## Crystals that contain zirconium: volume per atom and formation energy

Let's look at 12 crystals that contain zirconium. We use the unnamed code with PBEsol to calculate their volume per atom and formation energy, and the table sums them up.

<table>
<tr><th>crystal</th><th>structure</th><th>volume per atom (Å³)</th><th>formation energy (eV/atom)</th></tr>
<tr><td>ZrS2</td><td>Pnma</td><td>17.417</td><td>-1.5473</td></tr>
<tr><td>ZrTiN2</td><td>C2</td><td>10.619</td><td>-1.8684</td></tr>
<tr><td>Zr3O</td><td>R-3c</td><td>17.431</td><td>-1.4793</td></tr>
<tr><td>RbZr2FeO6</td><td>Amm2</td><td>14.108</td><td>-2.4130</td></tr>
<tr><td>ZrTiSi2</td><td>Pmc2_1</td><td>16.003</td><td>-0.9002</td></tr>
<tr><td>Sr3ZrHfRuO9</td><td>P3m1</td><td>13.203</td><td>-2.8689</td></tr>
<tr><td>ZrHfTi2Pb4O12</td><td>I4mm</td><td>13.348</td><td>-2.4513</td></tr>
<tr><td>ZrHfCd2O6</td><td>Fm-3m</td><td>13.557</td><td>-2.1829</td></tr>
<tr><td>Zr2HfSnSe2O6</td><td>Fmm2</td><td>15.338</td><td>-2.4469</td></tr>
<tr><td>Zr2Hf2TiS10</td><td>R-3m</td><td>17.879</td><td>-1.3001</td></tr>
<tr><td>ZrTiO4</td><td>P4/mmm</td><td>9.987</td><td>-3.1343</td></tr>
<tr><td>Zr4TiO10</td><td>Immm</td><td>10.488</td><td>-3.3369</td></tr>
</table>

If we scan the volume per atom column, Zr2Hf2TiS10 comes out on top and ZrTiO4 ends up at the bottom. When the formation energy goes up, the volume per atom mostly goes up with it. Not every pair follows it. ZrTiN2 has a formation energy of -1.8684 eV/atom and Zr2HfSnSe2O6 one of -2.4469 eV/atom, but the volume per atom of ZrTiN2 is 10.619 Å³, which is smaller than the 15.338 Å³ of Zr2HfSnSe2O6. ZrTiSi2 and Zr3O break the pattern too: ZrTiSi2 has the higher formation energy (-0.9002 eV/atom against -1.4793 eV/atom), yet its volume per atom is smaller, 16.003 Å³ against 17.431 Å³.